## Mean nearest-neighbour distance, band gap and ionisation energy, films that contain cadmium

The mean nearest-neighbour distance, band gap and ionisation energy of 16 films that contain cadmium were calculated with PBEsol, using VASP, and are given in the table.

| crystal | crystal structure | film | mean nearest-neighbour distance (Å) | band gap (eV) | ionisation energy (eV) |
|---|---|---|---|---|---|
| HfCdAs2O8(100) | I-4m2 | 6.9 Å | 1.79 | 2.73 | 7.61 |
| TaVCdO6(010) | Cm | 7.4 Å | 1.83 | 2.39 | 6.82 |
| CdSeO4(100) | Pmn2_1 | 6.6 Å | 1.76 | 2.35 | 7.88 |
| CdTe(110) | zinc blende | 4.6 Å | 2.74 | 1.99 | 5.36 |
| Mg2Cd3Te5(11-20) | R3m | 6.9 Å | 2.76 | 1.82 | 5.43 |
| MgCd3Se3S(11-20) | R3m | 10.6 Å | 2.54 | 1.57 | 5.85 |
| CdS(110) | – | 10 Å, S at the surface | 2.48 | 1.55 | 5.95 |
| MgCd4Se4S(100) | Imm2 | 6.4 Å | 2.54 | 1.50 | 5.59 |
| CdGeSnO4(010) | – | 10 Å, Ge at the surface | 2.07 | 1.45 | 6.02 |
| HgCdTe2(11-20) | P3m1 | 6.9 Å | 2.77 | 1.43 | 5.30 |
| Cd5TeS4(11-20) | R3m | 8.4 Å | 2.51 | 1.42 | 5.66 |
| Cd2SeS(110) | – | 9 Å, S at the surface | 2.52 | 1.37 | 5.85 |
| MgCd3S4(010) | P2_1/m | 3.8 Å | 2.45 | 1.22 | 5.47 |
| ZnCdO2(11-20) | P3m1 | 5.1 Å | 1.96 | 1.13 | 5.83 |
| SrCd2SbAs(11-20) | – | 9 Å, As at the surface | 2.82 | 0.45 | 3.77 |
| SrCd2Sb2(11-20) | P-3m1 | 7.1 Å | 2.92 | 0.36 | 3.99 |

A higher ionisation energy generally goes with a smaller mean nearest-neighbour distance here, though not in every case. One exception: the ionisation energy of MgCd3Se3S(11-20) is higher than that of MgCd3S4(010), 5.85 eV against 5.47 eV, yet its mean nearest-neighbour distance, 2.54 Å, is larger than 2.45 Å.